## Crystals that contain platinum, calculated density of states near the Fermi level, maximum atomic spin moment and degree of spin polarisation near the Fermi level

We calculated density of states near the Fermi level, maximum atomic spin moment and degree of spin polarisation near the Fermi level for 8 crystals that contain platinum with optB88-vdW, using VASP 6.6.1. The table gives the results. Structural relaxation preceded these calculations and was done with PBEsol.

| crystal | structure | DOS within 0.2 eV of the Fermi level (states/eV per atom) | max. spin moment of an atom (μB) | degree of spin polarisation (%) |
|---|---|---|---|---|
| Cu2PtRh | P3m1 | 0.997 | 0.323 | 9.46 |
| Ni3Pd2Pt3 | P4mm | 1.547 | 0.708 | 42.46 |
| Co2PdPt | P2_1/m | 1.098 | 1.806 | 67.77 |
| Co2PtRh | P3m1 | 1.138 | 1.882 | 25.86 |
| Fe4CoNiPt2 | Cm | 0.882 | 2.708 | 34.48 |
| Fe2Ni3Pt3 | P4mm | 0.967 | 2.964 | 55.83 |
| Mn2Ni3Pt3 | P4mm | 1.010 | 3.446 | 16.33 |
| MnFe2Pd5Pt2 | P4mm | 1.040 | 3.699 | 28.03 |

In this set, the density of states near the Fermi level does not follow the degree of spin polarisation near the Fermi level in any clear way. The highest degree of spin polarisation near the Fermi level is found for Co2PdPt and the lowest degree of spin polarisation near the Fermi level for Cu2PtRh, at 67.77 % and 9.46 %.